## Crystals of two elements: minimum direct gaps

PySCF 2.15.1 calculations at the RPBE level provide the minimum direct gaps listed here for 12 crystals of two elements. Structures used here come from an earlier relaxation with PBEsol. The column for mean atomic mass is derived from the formula alone.

```json
[
  {"crystal": "CdTe", "structure": "zinc blende", "mean atomic mass (u)": 120, "minimum direct gap (eV)": 0.84},
  {"crystal": "WS3", "structure": "P4/mbm", "mean atomic mass (u)": 70, "minimum direct gap (eV)": 1.34},
  {"crystal": "SiGe5", "structure": "P3m1", "mean atomic mass (u)": 65, "minimum direct gap (eV)": 0.32},
  {"crystal": "K2Se", "structure": "antifluorite", "mean atomic mass (u)": 52, "minimum direct gap (eV)": 2.69},
  {"crystal": "YN", "structure": "rock salt", "mean atomic mass (u)": 51, "minimum direct gap (eV)": 0.56},
  {"crystal": "SiGe", "structure": "Pmma", "mean atomic mass (u)": 50, "minimum direct gap (eV)": 0.60},
  {"crystal": "CaS", "structure": "rock salt", "mean atomic mass (u)": 36, "minimum direct gap (eV)": 3.61},
  {"crystal": "SiC", "structure": "wurtzite", "mean atomic mass (u)": 20, "minimum direct gap (eV)": 4.06},
  {"crystal": "Si3N4", "structure": "I-43d", "mean atomic mass (u)": 20, "minimum direct gap (eV)": 4.33},
  {"crystal": "SiO2", "structure": "fluorite", "mean atomic mass (u)": 20, "minimum direct gap (eV)": 2.12},
  {"crystal": "CO2", "structure": "P6_322", "mean atomic mass (u)": 15, "minimum direct gap (eV)": 6.13},
  {"crystal": "BN", "structure": "zinc blende", "mean atomic mass (u)": 12, "minimum direct gap (eV)": 8.83}
]
```

Minimum direct gap and mean atomic mass tend to move in opposite directions here: a higher mean atomic mass mostly comes with a smaller minimum direct gap. Not every pair follows this. For WS3, the mean atomic mass is higher than for YN (70 u against 51 u), but the minimum direct gap is larger (1.34 eV against 0.56 eV). Minimum direct gap ranges from 0.32 eV for SiGe5 to 8.83 eV for BN.